## Table of phonon-limited resistivity at 300 K and Young's modulus for crystals that contain carbon

This table summarises the phonon-limited resistivity at 300 K and Young's modulus of 11 crystals that contain carbon. Each value comes from an r2SCAN calculation run in the unnamed code.

```
crystal   structure  resistivity from phonons at 300 K (μΩ cm)  Young's modulus (GPa)
WMoC           P3m1                                         14                    412
MoC         WC type                                          8                    621
TaNbC2        P-4m2                                         18                    224
HfTiCO       P4/mmm                                         24                    389
Ta2NbCN2       Amm2                                         24                    445
Hf2C      CdI2 type                                         26                    173
HfTi2C3       P-3m1                                         13                    452
HfTiC2       P4/mmm                                         18                    454
Hf2CN        P4/mmm                                         13                    485
Ti2C          Fd-3m                                         28                    206
TaVC           P3m1                                         23                    324
```

The phonon-limited resistivity at 300 K ranges from 8 μΩ cm for MoC to 28 μΩ cm for Ti2C. There is a broad tendency for a higher phonon-limited resistivity at 300 K to go with a lower Young's modulus. The tendency does not hold for Ta2NbCN2 and TaNbC2. The phonon-limited resistivity at 300 K is 24 μΩ cm for Ta2NbCN2 and 18 μΩ cm for TaNbC2, while the Young's modulus is 445 GPa and 224 GPa respectively, so the Young's modulus of Ta2NbCN2 is higher.